Crystals that contain germanium compared by band gaps

Calculations with PBEsol0 in VASP supplied the band gaps for the 17 crystals that contain germanium listed here. Before these calculations, the structures were relaxed with a different method, PBEsol. The column for mean atomic mass stands apart from the others, since it is obtained from the formula alone.

| crystal | mean atomic mass (u) | band gap (eV) |
|---|---|---|
| Ge3P4 (P31c) | 48.83 | 1.391 |
| CdAg2GeSe4 (I-42m) | 89.58 | 1.403 |
| Si5Ge (P2/m) | 35.51 | 1.726 |
| GeSiC2 (P-4m2) | 31.18 | 2.963 |
| TiGe2SnO6 (P4/mmm) | 40.78 | 3.440 |
| ZrGeO4 (Cmmm) | 37.98 | 3.746 |
| HfGeO4 (Cmmm) | 52.52 | 4.010 |
| GeO2 (P4_2/mnm) | 34.88 | 4.117 |
| HfSiGeN4 (I2_12_12_1) | 47.89 | 4.637 |
| NaLiGe4N6 (Cm) | 33.71 | 4.700 |
| Na3LiGe8N12 (Cm) | 34.38 | 4.720 |
| Ge2SnO6 (C2) | 40.00 | 5.063 |
| Mg2TiGeO6 (R3) | 26.51 | 5.670 |
| Si2GeSnO8 (P1) | 31.29 | 5.679 |
| Si2GeN4 (P2_1/m) | 26.40 | 5.821 |
| GeO2 (P3_221) | 34.88 | 5.999 |
| SiGeO4 (P2_1) | 27.45 | 6.581 |

The band gap ranges from 1.391 eV for Ge3P4 to 6.581 eV for SiGeO4. Crystals with a larger band gap tend, on the whole, to have a lower mean atomic mass.

The trend fails for Ge2SnO6 against GeSiC2: Ge2SnO6 leads in band gap (5.063 eV against 2.963 eV), but its mean atomic mass is higher (40.00 u against 31.18 u). Ge3P4 and CdAg2GeSe4 have nearly the same band gap, 1.391 eV and 1.403 eV, but clearly different mean atomic masses: 48.83 u and 89.58 u. The 9 crystals that contain oxygen have a mean band gap of 4.923 eV, the others one of 3.420 eV.